# Formation energies computed for crystals of space group Pmmm

Here are 8 crystals of space group Pmmm with their formation energies. The values were calculated with PBEsol, using SIESTA. The mean atomic mass is fixed by the formula, so it is not something the calculations produced.

<table>
<tr><th>crystal</th><th>formation energy (eV/atom)</th><th>mean atomic mass (u)</th></tr>
<tr><td>SrCaMn2O5</td><td>−2.4215</td><td>35.29</td></tr>
<tr><td>ZrHfSiSnO8</td><td>−2.7447</td><td>45.38</td></tr>
<tr><td>HfNb3O8</td><td>−2.8832</td><td>48.77</td></tr>
<tr><td>ZrHfSiSnS8</td><td>−0.9436</td><td>56.08</td></tr>
<tr><td>FeCoNi2</td><td>0.0822</td><td>58.04</td></tr>
<tr><td>InNiCuPd</td><td>−0.1800</td><td>85.87</td></tr>
<tr><td>ZrHfSiSnSe8</td><td>−0.6589</td><td>87.36</td></tr>
<tr><td>Ta2AlCu</td><td>−0.0595</td><td>113.11</td></tr>
</table>

On the whole, the mean atomic mass goes up with the formation energy: where the formation energy is higher, the mean atomic mass is mostly higher too. Compare SrCaMn2O5 with HfNb3O8: the formation energy is −2.4215 eV/atom for SrCaMn2O5 and −2.8832 eV/atom for HfNb3O8, so SrCaMn2O5 has the higher formation energy. Even so, its mean atomic mass of 35.29 u is lower than the 48.77 u of HfNb3O8. The same kind of exception shows up for FeCoNi2 and ZrHfSiSnSe8. Going by formation energy, FeCoNi2 is ahead with 0.0822 eV/atom to −0.6589 eV/atom, and still its mean atomic mass of 58.04 u is lower than the 87.36 u we get for ZrHfSiSnSe8. If you separate out the 3 crystals that contain oxygen, their mean formation energy is −2.6831 eV/atom, compared with −0.3520 eV/atom for the rest.